For 8 crystals of space group R-3m that contain carbon, we calculated the Fermi velocity and density of states near the Fermi level with LAK, using VASP 6.6.1, and gathered the results in the table. The crystal structures were relaxed beforehand with r2SCAN, a different method from the one used for these values. Unlike the other properties, the mean atomic mass needs no calculation beyond simple arithmetic, since it comes straight from the formula.

```
crystal  mean Fermi velocity (×10⁵ m/s)  mean atomic mass (u)  DOS within 0.2 eV of the Fermi level (states/eV per atom)
LiMoC2                             4.71                  31.7                                                       0.32
TiMoC2                             5.57                  42.0                                                       0.31
Nb2SiC                             4.75                  56.5                                                       0.58
TiNb2C                             3.52                  61.4                                                       0.83
TiTaC2                             7.44                  63.2                                                       0.27
TaVC2                              5.07                  64.0                                                       0.39
Nb2GeC                             5.14                  67.6                                                       0.55
ZrTaC2                             8.06                  74.0                                                       0.26
```

Of all the crystals here, ZrTaC2 has the highest Fermi velocity (8.06 ×10⁵ m/s) and TiNb2C the lowest (3.52 ×10⁵ m/s). Crystals with a higher Fermi velocity tend to have a lower density of states near the Fermi level, though not in every case.

The trend does not hold for Nb2GeC and LiMoC2. With 5.14 ×10⁵ m/s against 4.71 ×10⁵ m/s, Nb2GeC is the one whose Fermi velocity is higher, but its density of states near the Fermi level is higher (0.55 states/eV per atom against 0.32 states/eV per atom). LiMoC2 and Nb2SiC have nearly the same Fermi velocity, 4.71 ×10⁵ m/s and 4.75 ×10⁵ m/s, but clearly different densities of states near the Fermi level: 0.32 states/eV per atom against 0.58 states/eV per atom.